This page collects calculated estimated Vickers hardness, lattice parameter b and lattice parameter c for 15 crystals of space group Amm2. The calculations used PET-OMAD-S as implemented in UPET.

| crystal | estimated Vickers hardness (GPa) | b (Å) | c (Å) |
|---|---|---|---|
| Si7Sn | 6.25 | 7.879 | 11.15 |
| GaIn3AsN3 | 6.10 | 7.229 | 10.38 |
| Al4AsP3 | 6.09 | 7.810 | 11.04 |
| Al2InBSb2As2 | 4.61 | 8.247 | 11.70 |
| Ga2In2SbP3 | 4.49 | 8.177 | 11.76 |
| Al2In2SbP3 | 4.48 | 8.200 | 11.72 |
| Ga4Sb3P | 4.36 | 8.407 | 11.89 |
| Al4Sb3P | 4.32 | 8.462 | 11.96 |
| Al3GaSb3P | 4.27 | 8.454 | 11.95 |
| Al2In2SbAs2P | 4.20 | 8.380 | 11.93 |
| AlIn2BSb2As2 | 4.11 | 8.097 | 12.13 |
| Al2In2SbAs3 | 4.07 | 8.441 | 12.03 |
| AlIn3Sb2P2 | 3.62 | 8.552 | 12.28 |
| AlIn3Sb3As | 3.28 | 8.963 | 12.64 |
| GaIn3Sb3As | 3.18 | 8.958 | 12.64 |

There is a general tendency for the estimated Vickers hardness to be lower in crystals where the lattice parameter c is larger. Compare Al4Sb3P and Al2In2SbAs2P: the lattice parameter c of Al4Sb3P is larger (11.96 Å against 11.93 Å), while its estimated Vickers hardness of 4.32 GPa is higher than the 4.20 GPa of Al2In2SbAs2P. The highest estimated Vickers hardness in the table belongs to Si7Sn (6.25 GPa), the lowest to GaIn3Sb3As (3.18 GPa). The mean estimated Vickers hardness is 4.08 GPa for the 12 crystals that contain antimony and 6.15 GPa for all others.

Not every crystal listed here is known to be possible to make, and some exist only as calculations.